This table holds the product of resistivity and mean free path and c-axis Drude plasma energy for 9 elemental crystals. None of it is measured: the numbers were computed with WC, using FLEUR. The crystal structures were relaxed beforehand with PBEsol, not with the method used for these values.

```
crystal,structure,resistivity × mean free path (×10⁻¹⁶ Ω m²),c-axis Drude plasma energy (eV)
Ru,hcp,4.56,9.61
Tc,hcp,4.78,9.41
Os,hcp,5.49,9.52
In,I4/mmm,6.88,10.45
Au,I4/mmm,8.40,8.90
Li,hcp,9.55,6.54
Tl,hcp,10.86,8.67
Ti,hcp,11.44,3.97
Hf,hcp,13.65,4.39
```

Of all the entries, In has the highest c-axis Drude plasma energy, at 10.45 eV, and Ti has the lowest, at 3.97 eV. If you sort by c-axis Drude plasma energy, you will see the product of resistivity and mean free path fall as the c-axis Drude plasma energy rises for most of the crystals, though not for every one. An exception to watch for is In. Its c-axis Drude plasma energy of 10.45 eV is above the 9.41 eV of Tc, and still its product of resistivity and mean free path (6.88 ×10⁻¹⁶ Ω m²) is larger than that of Tc (4.78 ×10⁻¹⁶ Ω m²).